Table of elastic constant C33 and formation energy for crystals of space group P4/mmm

For 13 crystals of space group P4/mmm, the elastic constant C33 and formation energy were calculated with MACE-MPA-0, using MACE, and are collected in the table.

```json
[
  {"crystal": "V6Zn2SeC", "C33 (GPa)": 328.31, "formation energy (eV/atom)": 0.2556},
  {"crystal": "MnCo3", "C33 (GPa)": 199.37, "formation energy (eV/atom)": 0.0610},
  {"crystal": "MnNi6Pd", "C33 (GPa)": 252.17, "formation energy (eV/atom)": -0.0296},
  {"crystal": "Mn2Zn3Ni", "C33 (GPa)": 127.02, "formation energy (eV/atom)": -0.0696},
  {"crystal": "TiNbCo6", "C33 (GPa)": 273.82, "formation energy (eV/atom)": -0.2112},
  {"crystal": "ZrNiSi2", "C33 (GPa)": 261.47, "formation energy (eV/atom)": -0.4809},
  {"crystal": "MgSnTe2", "C33 (GPa)": 74.29, "formation energy (eV/atom)": -0.5385},
  {"crystal": "Y3Zn2Pd", "C33 (GPa)": 88.16, "formation energy (eV/atom)": -0.5498},
  {"crystal": "Ti4NiRh5", "C33 (GPa)": 255.79, "formation energy (eV/atom)": -0.6601},
  {"crystal": "ZrVN2", "C33 (GPa)": 421.28, "formation energy (eV/atom)": -1.2967},
  {"crystal": "TiAl2PbO6", "C33 (GPa)": 264.48, "formation energy (eV/atom)": -2.3080},
  {"crystal": "SrSc2PbO6", "C33 (GPa)": 236.47, "formation energy (eV/atom)": -2.5319},
  {"crystal": "KYNb2O6", "C33 (GPa)": 357.13, "formation energy (eV/atom)": -2.7054}
]
```

The formation energy ranges from -2.7054 eV/atom for KYNb2O6 to 0.2556 eV/atom for V6Zn2SeC. In these data, the elastic constant C33 gives no clear indication of the formation energy.

A similar elastic constant C33, 261.47 GPa for ZrNiSi2 and 264.48 GPa for TiAl2PbO6, is accompanied by a clearly different formation energy: -0.4809 eV/atom and -2.3080 eV/atom respectively. The mean formation energy is -2.5151 eV/atom for the 3 crystals that contain oxygen and -0.3520 eV/atom for all others.